Worked example: net spin moment per atom and mean nearest-neighbour distance of crystals of space group P6/mmm

The table below lists the net spin moment per atom and mean nearest-neighbour distance of 13 crystals of space group P6/mmm, all calculated with PBEsol in GPAW.

| crystal | net moment per atom (μB) | mean nearest-neighbour distance (Å) |
|---|---|---|
| YCo5 | 1.2 | 2.4685 |
| YCo3Ir2 | 0.8 | 2.5638 |
| YMn2Al3 | 0.8 | 2.6308 |
| YCo4B | 0.6 | 2.2300 |
| FeNiSn2 | 0.4 | 2.6069 |
| FeCoSn2 | 0.4 | 2.5813 |
| CaNi5 | 0.4 | 2.4618 |
| FeNiGe2 | 0.3 | 2.4381 |
| AlCo | 0.3 | 2.4356 |
| MgGa6Co6 | 0.3 | 2.4757 |
| LaNi5 | 0.2 | 2.4919 |
| LiRu3Si2 | 0.2 | 2.5289 |
| Li3LaMn2 | 0.0 | 2.7421 |

Plotting mean nearest-neighbour distance against net spin moment per atom for this table would show a scatter without a clear trend. Reading down the mean nearest-neighbour distance column, Li3LaMn2 has the largest value at 2.7421 Å, and YCo4B has the smallest at 2.2300 Å.